**Crystals of space group I4_1/amd that contain oxygen: calculated formation energy, maximum zone-centre phonon frequency without LO shift and mean nearest-neighbour distance**

Using MACE with MACE-MPA-0, we obtained the formation energy, maximum zone-centre phonon frequency without LO shift and mean nearest-neighbour distance of 8 crystals of space group I4_1/amd that contain oxygen, listed below.

| crystal | formation energy (eV/atom) | max. phonon at Γ, no LO shift (cm⁻¹) | mean nearest-neighbour distance (Å) |
|---|---|---|---|
| NaLaO2 | -2.832 | 344 | 2.437 |
| NdAgO2 | -2.188 | 350 | 2.410 |
| NaNdO2 | -2.785 | 366 | 2.413 |
| CaZnO2 | -2.240 | 470 | 2.109 |
| BaAu2O2 | -1.210 | 498 | 2.173 |
| PdO2 | -0.319 | 498 | 2.001 |
| Cu2PbO2 | -0.759 | 574 | 1.981 |
| ZrSiO4 | -3.275 | 939 | 1.730 |

The maximum zone-centre phonon frequency without LO shift is highest for ZrSiO4 (939 cm⁻¹) and lowest for NaLaO2 (344 cm⁻¹). As a general tendency, the mean nearest-neighbour distance is smaller in crystals whose maximum zone-centre phonon frequency without LO shift is higher. An exception appears for NaNdO2 and NdAgO2, where NaNdO2 has the higher maximum zone-centre phonon frequency without LO shift (366 cm⁻¹ against 350 cm⁻¹) but a larger mean nearest-neighbour distance (2.413 Å against 2.410 Å).